The table lists 6 films that contain carbon with their ionisation energy, minimum direct gap and electron affinity. All values were calculated with RPBE in GPAW 26.7.0. The structures used here come from an earlier relaxation with PBE.

| crystal | crystal structure | film | ionisation energy (eV) | minimum direct gap (eV) | electron affinity (eV) |
|---|---|---|---|---|---|
| Li2CO3(001) | C2/c | 8.7 Å | 5.86 | 5.00 | 1.0 |
| SiC(10-10) | wurtzite | 10.7 Å, H-capped | 4.88 | 3.04 | 2.1 |
| TiSiC2(11-20) | P3m1 | 9.7 Å | 4.07 | 0.96 | 3.1 |
| SiCO4(110) | C222_1 | 9.0 Å | 8.43 | 4.95 | 3.5 |
| SiSnC2(11-20) | P6_3mc | 6.7 Å | 4.74 | 0.73 | 4.2 |
| Si2GeC(11-20) | P3m1 | 7.0 Å | 4.46 | 0.28 | 4.2 |

The minimum direct gap and the electron affinity tend to move in opposite directions. Where the minimum direct gap is larger, the electron affinity is mostly smaller. SiCO4(110) is an exception. Its minimum direct gap is larger than that of SiC(10-10) (4.95 eV against 3.04 eV). Yet its electron affinity, 3.5 eV, is larger than that of SiC(10-10), 2.1 eV. The crystals Li2CO3(001) and SiCO4(110) have almost equal minimum direct gap (5.00 eV and 4.95 eV). Yet their electron affinity is clearly different (1.0 eV and 3.5 eV).